### Distance to the site's neighbours and substitution energy of nickel-doped crystals

The table below lists distance to the site's neighbours and substitution energy for 16 nickel-doped crystals, calculated with PET-OMat-S in UPET 0.3.1.

```
crystal	crystal structure	defect	mean distance to neighbours (Å)	substitution energy (eV)
MgAl2	Cmcm	Ni-doped, cell of 36 atoms	3.01	-0.890
Au5Sn	R32	Ni-doped, cell of 24 atoms	2.88	0.750
InPd3	I4/mmm	Ni-doped, cell of 32 atoms	2.81	0.559
Pt2Ge	P-62m	Ni-doped, cell of 27 atoms	2.80	0.217
Mo	bcc	Ni-doped, cell of 32 atoms	2.74	0.818
AuSn	NiAs type	Ni-doped, cell of 32 atoms	2.73	0.218
MnPt3	Cu3Au type	Ni-doped, cell of 32 atoms	2.73	0.254
Ir	hcp	Ni-doped, cell of 36 atoms	2.72	-0.055
Ru	fcc	Ni-doped, cell of 27 atoms	2.70	0.164
ScAl	CsCl type	Ni-doped, cell of 32 atoms	2.68	0.579
V3Au	Pm-3n	Ni-doped, cell of 32 atoms	2.63	-0.332
Fe	bcc	Ni-doped, cell of 32 atoms	2.47	0.102
TaIrSi	Pnma	Ni-doped, cell of 24 atoms	2.37	0.434
MnB2	P6/mmm	Ni-doped, cell of 24 atoms	2.27	1.695
Cu3AsS4	Pmn2_1	Ni-doped, cell of 32 atoms	2.21	0.173
Mn2AlB2	Cmmm	Ni-doped, cell of 25 atoms	2.17	0.884
```

No clear link between substitution energy and distance to the site's neighbours appears in these data. The 3 crystals that contain manganese have a mean distance to the site's neighbours of 2.39 Å. The others average 2.67 Å. The largest distance to the site's neighbours in the table belongs to Ni-doped MgAl2 at 3.01 Å, the smallest to Ni-doped Mn2AlB2 at 2.17 Å. Defect energies are given for neutral defects, with atoms exchanged with the pure elements.